Films that contain cadmium, ionisation energy, band gap and electron affinity

For 6 films that contain cadmium I calculated the ionisation energy, band gap and electron affinity with PBEsol+D3(BJ), running the calculations in VASP 6.6.1. The table lists the results. I took the crystal structures as relaxed with PBE and did not relax them again.

| crystal | crystal structure | film | ionisation energy (eV) | band gap (eV) | electron affinity (eV) |
|---|---|---|---|---|---|
| CdSnP2(11-20) | R3m | 4.2 Å | 5.560 | 1.313 | 4.247 |
| ZnCdTe2(11-20) | R3m | 6.8 Å | 5.324 | 1.524 | 3.800 |
| ZnCdO2(11-20) | P3m1 | 3.4 Å | 5.934 | 1.482 | 4.452 |
| CdTe(10-10) | wurtzite | 16.2 Å | 5.340 | 0.996 | 4.345 |
| Cd2SeS(11-20) | P3m1 | 4.3 Å | 6.061 | 2.232 | 3.829 |
| CdZnS2(11-20) | R3m | 8.0 Å | 6.073 | 1.890 | 4.183 |

Crystals with a larger electron affinity mostly have a smaller band gap. Compare ZnCdO2(11-20) with CdSnP2(11-20). With 4.452 eV against 4.247 eV, ZnCdO2(11-20) has a larger electron affinity, yet its band gap of 1.482 eV is larger than the 1.313 eV of CdSnP2(11-20). The electron affinity is largest for ZnCdO2(11-20), at 4.452 eV, and smallest for ZnCdTe2(11-20), at 3.800 eV.